Below are 17 crystals that contain tin with their minimum direct gap, density and volume per atom. All values were calculated with rSCAN using VASP.

| crystal | structure | minimum direct gap (eV) | density (g/cm³) | volume per atom (Å³) |
|---|---|---|---|---|
| SnSiO4 | I-4 | 4.2 | 3.271 | 17.84 |
| GeSnSeS3 | P1 | 2.3 | 3.692 | 27.47 |
| ZrSnSe2S2 | P-4 | 1.4 | 3.811 | 31.37 |
| CaSnS2 | R-3m | 1.5 | 3.836 | 24.12 |
| SiSn | zinc blende | 1.0 | 4.455 | 27.36 |
| NaSnSb | P6_3mc | 0.5 | 4.562 | 31.97 |
| Cs2SnI6 | Fm-3m | 0.4 | 4.584 | 46.12 |
| Hf2SnO6 | C2 | 4.3 | 4.585 | 23.00 |
| CdSnP2 | P-4m2 | 0.3 | 4.784 | 25.43 |
| SnO2 | P3_121 | 2.4 | 5.025 | 16.60 |
| SrSn3Te4 | Pm-3m | 0.4 | 5.847 | 33.87 |
| Ba3Zr2SnO9 | P-3m1 | 4.6 | 6.524 | 14.54 |
| GeSn3O8 | P2 | 2.1 | 6.923 | 11.13 |
| BaSnO3 | cubic perovskite | 2.0 | 7.118 | 14.18 |
| SnPb2Se3 | I4/mmm | 0.2 | 7.452 | 28.60 |
| Hf2GeSnO8 | Cmm2 | 3.2 | 8.125 | 11.52 |
| TiSnPb2O6 | I4mm | 3.1 | 8.713 | 12.90 |

As a rule, a larger volume per atom goes with a smaller minimum direct gap, though not in every case. The tendency fails for Hf2SnO6 and GeSn3O8. Although Hf2SnO6 has the larger volume per atom (23.00 Å³ against 11.13 Å³), its minimum direct gap is larger (4.3 eV against 2.1 eV). One more exception: for ZrSnSe2S2 the volume per atom is larger than for CdSnP2, 31.37 Å³ compared with 25.43 Å³, but the minimum direct gap is larger, 1.4 eV compared with 0.3 eV.